**Computed outward shift of the neighbours and defect formation energy for a set of hafnium vacancies**

The following table gathers calculated values of the outward shift of the neighbours and defect formation energy for 7 hafnium vacancies. All of them come from PBEsol calculations carried out in Quantum ESPRESSO 7.5.

| crystal | crystal structure | defect | mean outward shift of neighbours (Å) | defect formation energy (eV) |
|---|---|---|---|---|
| HfZn2 | cubic Laves | Hf vacancy, cell of 23 atoms | -0.02 | 0.99 |
| HfAu2 | I4/mmm | Hf vacancy, cell of 26 atoms | -0.02 | 1.79 |
| Hf3InN4 | Pm-3m | Hf vacancy, cell of 31 atoms | 0.09 | 2.16 |
| HfTi3N4 | R-3m | Hf vacancy, cell of 31 atoms | 0.05 | 2.77 |
| Hf2CN | R-3m | Hf vacancy, cell of 27 atoms | 0.11 | 5.56 |
| Zr2Hf2C3 | R3m | Hf vacancy (site 1 of 2), cell of 27 atoms | 0.09 | 8.33 |
| ZrHf2TiO8 | C2/m | Hf vacancy, cell of 35 atoms | 0.18 | 16.94 |

Crystals with a larger outward shift of the neighbours mostly show a higher defect formation energy too, even if a few do not follow this pattern. A counterexample is provided by the Hf vacancy in Hf3InN4 and the Hf vacancy in HfTi3N4. With an outward shift of the neighbours of 0.09 Å, the Hf vacancy in Hf3InN4 lies above the Hf vacancy in HfTi3N4 at 0.05 Å, but its defect formation energy, at 2.16 eV, is lower than the 2.77 eV found for the Hf vacancy in HfTi3N4. Of the crystals in the table, the Hf vacancy in ZrHf2TiO8 has the highest defect formation energy, at 16.94 eV, and the Hf vacancy in HfZn2 the lowest, at 0.99 eV.